### Screening crystals of three elements by Fermi velocity, volume per atom and density

This screening covered 6 crystals of three elements. Their Fermi velocity, volume per atom and density were computed with PBE in VASP 6.6.1 and are collected in the table.

| crystal | mean Fermi velocity (×10⁵ m/s) | volume per atom (Å³) | density (g/cm³) |
|---|---|---|---|
| EuSnN2 (P3m1) | 0.867 | 18.37 | 6.75 |
| CoCuHg2 (P4/mmm) | 2.801 | 16.36 | 13.29 |
| Co2RhW (P4/mmm) | 2.926 | 12.60 | 13.33 |
| Ni2PI (Cm) | 3.619 | 18.28 | 6.25 |
| CoAuAs2 (P-3m1) | 3.961 | 17.05 | 9.88 |
| TiWC2 (R-3m) | 5.794 | 10.33 | 10.28 |

On the whole, the higher the density, the smaller the volume per atom. The trend has exceptions. EuSnN2 has a higher density than Ni2PI (6.75 g/cm³ against 6.25 g/cm³), yet its volume per atom, 18.37 Å³, is larger than that of Ni2PI, 18.28 Å³.

The higher density of EuSnN2 despite its larger volume per atom comes from its heavier atoms. On average they weigh 74.7 u, compared with 68.8 u in Ni2PI. Compare CoCuHg2 (density 13.29 g/cm³, volume per atom 16.36 Å³) with Co2RhW (density 13.33 g/cm³, volume per atom 12.60 Å³). The density nearly agrees, while the volume per atom does not. EuSnN2 has the largest volume per atom in the set, at 18.37 Å³, while the smallest volume per atom belongs to TiWC2, at 10.33 Å³.

With PBE, volumes usually come out slightly larger than measured ones, so the densities are slightly too low.